# Magnesium vacancies and their maximum atomic spin moment and maximum gap near the Fermi level

Using Quantum ESPRESSO at the PBE level, we obtain the maximum atomic spin moment and maximum gap near the Fermi level for 13 magnesium vacancies. The table below summarizes them.

```
crystal     crystal structure                                      defect  max. spin moment of an atom (μB)  max. gap near the Fermi level (eV)
Mg5CdO6                  C2/m  Mg vacancy (site 2 of 3), cell of 35 atoms                             0.185                                2.84
MgZn3O4                  Amm2                Mg vacancy, cell of 31 atoms                             0.267                                1.44
Mg2GeO4                 P-3m1  Mg vacancy (site 2 of 2), cell of 27 atoms                             0.274                                3.01
MgO                  P6_3/mmc                Mg vacancy, cell of 31 atoms                             0.311                                3.45
Mg3ZnO4                  Cmmm  Mg vacancy (site 2 of 2), cell of 31 atoms                             0.233                                3.01
Mg7ZnO8                  P2/m  Mg vacancy (site 2 of 5), cell of 31 atoms                             0.271                                3.59
MgTe                 wurtzite                Mg vacancy, cell of 35 atoms                             0.197                                2.15
Mg2ZnO3                 P-3m1                Mg vacancy, cell of 23 atoms                             0.268                                2.85
Mg2GeSnO6                  R3  Mg vacancy (site 1 of 2), cell of 39 atoms                             0.275                                2.83
MgZn2O3                    Cm  Mg vacancy (site 1 of 2), cell of 23 atoms                             0.348                                1.46
Mg3Zn2CdO6                 Pm  Mg vacancy (site 1 of 3), cell of 23 atoms                             0.411                                1.31
Mg5Zn2O7                 C2/m  Mg vacancy (site 3 of 3), cell of 41 atoms                             0.194                                3.04
MgZnGe2O6                  R3                Mg vacancy, cell of 39 atoms                             0.163                                2.75
```

The maximum atomic spin moment spans a range from 0.163 μB for the Mg vacancy in MgZnGe2O6 to 0.411 μB for the Mg vacancy in Mg3Zn2CdO6. Across the table, the maximum gap near the Fermi level and the maximum atomic spin moment vary without a recognizable pattern.